Calculated surface energy and mean nearest-neighbour distance of films with (001) faces that contain oxygen

For 14 films with (001) faces that contain oxygen, the surface energy and mean nearest-neighbour distance were calculated with SevenNet-l3i5, using SevenNet, and are collected in the table.

```
crystal,crystal structure,film,surface energy (J/m²),mean nearest-neighbour distance (Å)
Sr2CuO4(001),I4/mmm,12.2 Å,0.452,2.1209
CdSnO3(001),C2/m,7.0 Å,0.836,2.0717
TiO2(001),Pbcn,9.8 Å,0.893,1.8303
La2O3(001),P-3m1,18.1 Å,0.630,2.4379
TiGeO4(001),P-42_1m,11.8 Å,1.880,1.8631
NdO(001),rock salt,5.0 Å,0.628,2.4245
HfSiO4(001),P2_1/c,7.5 Å,1.111,1.7977
NbAlO4(001),C2/m,6.2 Å,0.657,1.8844
AlGaO3(001),C2/m,5.6 Å,0.781,1.7933
AlPO4(001),P2_1,9.0 Å,0.888,1.5695
SrSnO3(001),Pnma,5.8 Å,0.974,2.0945
SrO(001),rock salt,7.7 Å,0.541,2.5492
ScAl2InO6(001),P2_1/c,10.3 Å,0.984,1.8601
NaBiO2(001),C2/c,7.2 Å,0.323,2.2197
```

The highest surface energy in the table is found for TiGeO4(001) (1.880 J/m²), the lowest for NaBiO2(001) (0.323 J/m²). Crystals with a larger mean nearest-neighbour distance mostly have a lower surface energy. One exception is given by TiGeO4(001) and AlPO4(001), with values of mean nearest-neighbour distance of 1.8631 Å and 1.5695 Å and values of surface energy of 1.880 J/m² and 0.888 J/m². Here the crystal with the larger mean nearest-neighbour distance, TiGeO4(001), has the higher surface energy. The crystals TiGeO4(001) and ScAl2InO6(001) have nearly the same mean nearest-neighbour distance (1.8631 Å and 1.8601 Å) but clearly different values of surface energy (1.880 J/m² and 0.984 J/m²).